A table of Fermi velocity and density of states near the Fermi level for crystals of space group P4/mmm that contain tin

We calculated the Fermi velocity and density of states near the Fermi level of 10 crystals of space group P4/mmm that contain tin with r2SCAN, using VASP 6.6.1, and list them in the table.

```
crystal	mean Fermi velocity (×10⁵ m/s)	DOS within 0.2 eV of the Fermi level (states/eV per atom)
AuSn	12.275	0.425
InAg2Sn	11.901	0.318
AlSnAsSe	10.359	0.232
ZnSnSe2	8.744	0.201
CdSnTeSe	7.425	0.178
CdSnTeS	7.352	0.149
MnSn2	7.256	0.504
CdSnTe2	7.077	0.187
AlSnTe2	6.435	0.385
SnSF2	1.566	0.745
```

The highest density of states near the Fermi level belongs to SnSF2 (0.745 states/eV per atom) and the lowest to CdSnTeS (0.149 states/eV per atom). Sorting the crystals by density of states near the Fermi level leaves their Fermi velocity without any recognisable pattern. A mean density of states near the Fermi level of 0.171 states/eV per atom belongs to the 3 crystals that contain cadmium, and one of 0.401 states/eV per atom to all the others.